For this exercise we took 9 crystals of space group P-62m and calculated their densities of states near the Fermi level with LDA, using FLEUR. The results are in the table. All structures had been relaxed with PBE before we ran the calculations described here. The column with the mean atomic mass was taken from the formulas, not from the calculations.

```
crystal	DOS within 0.2 eV of the Fermi level (states/eV per atom)	mean atomic mass (u)
LuPtSn	0.35	163
PdPtGe	0.24	125
PdWGe	0.71	121
NbReSi	0.70	102
LaAlNi	0.76	75
NiPdP	0.67	65
NiMoP	0.75	62
MoN	0.87	55
TiCoSi	0.77	45
```

As a rule, a higher density of states near the Fermi level went along with a lower mean atomic mass in this table. The rule was a tendency, and it had exceptions. The trend breaks for PdWGe and NiPdP. Although the density of states near the Fermi level of PdWGe is higher (0.71 states/eV per atom, compared with 0.67 states/eV per atom for NiPdP), the mean atomic mass of PdWGe is higher (121 u, compared with 65 u). Looking down the density of states near the Fermi level column, we found the largest value for MoN (0.87 states/eV per atom) and the smallest for PdPtGe (0.24 states/eV per atom).